Below are 13 films that contain germanium with their band gap, electron affinity and ionisation energy. Every value comes from an LDA calculation in VASP. The crystal structures had been relaxed with r2SCAN before these calculations.

```
crystal            crystal structure              film  band gap (eV)  electron affinity (eV)  ionisation energy (eV)
TiGeO4(100)                  P-42_1m             4.6 Å           2.96                    5.48                     8.4
Al2SiGeO7(010)                    Cm             7.8 Å           2.87                    4.77                     7.6
GeSiC2(100)                    P-4m2  11.0 Å, H-capped           1.82                    3.00                     4.8
Si2Ge(010)                      Imm2  11.7 Å, H-capped           0.85                    3.78                     4.6
Ge3N4(0001)                   P6_3/m             7.7 Å           0.85                    5.36                     6.2
GeSn(100)                       Pmna   6.4 Å, H-capped           0.75                    3.98                     4.7
GeSnN2(010)                     Ima2            11.5 Å           0.64                    4.03                     4.7
Si3Ge2C(11-20)                  P3m1             3.6 Å           0.61                    4.55                     5.2
ZnCu2GeSe2S2(010)             Pmn2_1            13.2 Å           0.58                    4.56                     5.1
SiGe3(100)                      C2/m  19.5 Å, H-capped           0.53                    3.94                     4.5
Sc2GeTe4(100)                  I-4m2             8.7 Å           0.52                    4.47                     5.0
SiGe(001)                       C2/c   9.6 Å, H-capped           0.46                    4.03                     4.5
CuGeAsSe(11-20)                  R3m             7.9 Å           0.27                    4.95                     5.2
```

The ionisation energy and the electron affinity tend to rise together: a higher ionisation energy usually comes with a larger electron affinity. The tendency does not hold for GeSiC2(100) and SiGe(001). The ionisation energy of GeSiC2(100) is higher (4.8 eV against 4.5 eV), but its electron affinity is smaller (3.00 eV against 4.03 eV).